**Survey of change in volume per atom, distance to the site's neighbours and substitution energy in silver-doped crystals**

This table collects the change in volume per atom, distance to the site's neighbours and substitution energy of 8 silver-doped crystals. The values come from PET-MAD-S 1.6 calculations carried out in UPET.

```
crystal	crystal structure	defect	change in volume (%)	mean distance to neighbours (Å)	substitution energy (eV)
Ti4O5	I4/m	Ag-doped, cell of 36 atoms	2.87	2.3262	4.239
VMn	CsCl type	Ag-doped, cell of 32 atoms	0.80	2.5683	2.750
YIr2	cubic Laves	Ag-doped, cell of 24 atoms	0.61	2.7130	1.236
CoPtSi2	Pmn2_1	Ag-doped, cell of 32 atoms	0.57	2.6134	2.667
LiAl	Fd-3m	Ag-doped, cell of 32 atoms	0.25	2.7372	0.678
In3Au4Sn3	P3m1	Ag-doped, cell of 30 atoms	0.18	2.8745	0.610
LiHg3	P6_3/mmc	Ag-doped, +1.2% biaxial strain in the (0001) plane, cell of 24 atoms	0.01	3.1164	1.159
Sr2InPd2	C2/c	Ag-doped, cell of 30 atoms	-0.87	2.8190	0.754
```

Where the change in volume per atom is larger, the distance to the site's neighbours is mostly smaller. The trend does not hold for Ag-doped YIr2 against Ag-doped CoPtSi2. Although Ag-doped YIr2 has a larger change in volume per atom, 0.61 % compared with 0.57 %, its distance to the site's neighbours of 2.7130 Å is larger than the 2.6134 Å of Ag-doped CoPtSi2. Ag-doped LiHg3 shows the largest distance to the site's neighbours of the set, 3.1164 Å, and Ag-doped Ti4O5 the smallest, 2.3262 Å. The defects are neutral. Their energies refer to atoms exchanged with the pure elements.